# Volume per atom and density of states near the Fermi level computed for crystals that contain copper

We used the unnamed code with r2SCAN+D3(BJ) to calculate the volume per atom and density of states near the Fermi level of 12 crystals that contain copper, and the table summarizes what came out. Calculations of this kind do not show whether all of these crystals can be made, and some of them exist only on paper.

| crystal | structure | volume per atom (Å³) | DOS within 0.2 eV of the Fermi level (states/eV per atom) |
|---|---|---|---|
| GaInCuO4 | R3m | 11.44 | 0.14 |
| MgCuBi | half-Heusler | 20.93 | 0.15 |
| ZnCu2SnO4 | P4mm | 14.06 | 0.26 |
| Cu2AgAu | I4/mmm | 14.13 | 0.27 |
| NbCuRhRu | P4mm | 14.02 | 0.38 |
| TiAlCu2 | Heusler | 13.09 | 0.39 |
| Ta2CuRu | P4mm | 15.12 | 0.42 |
| BaCu2As2 | I4/mmm | 20.25 | 0.45 |
| Ta2Al5Cu | P4/mmm | 15.22 | 0.48 |
| ZnCuO2 | C2/m | 9.36 | 0.56 |
| Cu2PS4 | I-42m | 18.76 | 0.89 |
| CuIr | C2/m | 13.48 | 1.20 |

Across the table, the density of states near the Fermi level ranges from 0.14 states/eV per atom for GaInCuO4 to 1.20 states/eV per atom for CuIr. Within this table, the volume per atom and the density of states near the Fermi level show no clear relation to each other.